**Band gap, electron affinity and surface energy for films with (11-20) faces**

I calculated the band gap, electron affinity and surface energy for 12 films with (11-20) faces with PBEsol, using the unnamed plane-wave code, and list the results below.

```
crystal           crystal structure    film  band gap (eV)  electron affinity (eV)  surface energy (J/m²)
K4ZnP2(11-20)                  R-3m  11.2 Å          0.643                   2.103                   0.31
CuGeAsSe(11-20)                 R3m   3.9 Å          0.917                   4.297                   0.46
Mg3N2(11-20)                   R-3c   5.4 Å          0.246                   2.702                   1.59
MgCN2(11-20)               P6_3/mmc   4.9 Å          2.769                   2.172                   0.83
Be2CdHgS4(11-20)               P3m1   9.3 Å          1.588                   4.053                   0.11
GaCuO2(11-20)                  R-3m   7.4 Å          0.652                   4.089                   1.13
CdSnO3(11-20)                   R-3   5.5 Å          1.398                   5.321                   1.09
Zn2CdSe2S(11-20)               P3m1   8.1 Å          1.790                   4.019                   0.40
SrCdSnH2(11-20)                P3m1   9.5 Å          0.510                   3.807                   0.60
ZnSe(11-20)                     R3m   6.0 Å          2.157                   3.631                   0.42
LiAlO2(11-20)                  R-3m  14.0 Å          3.633                   2.206                   2.20
ZnS(11-20)                   P6_3mc   7.6 Å          2.646                   3.527                   0.50
```

I find the largest value of band gap for LiAlO2(11-20), 3.633 eV, and the smallest for Mg3N2(11-20), 0.246 eV. For these crystals, band gap and electron affinity appear unrelated. K4ZnP2(11-20) and GaCuO2(11-20) have nearly the same band gap (0.643 eV and 0.652 eV) but clearly different electron affinity (2.103 eV and 4.089 eV).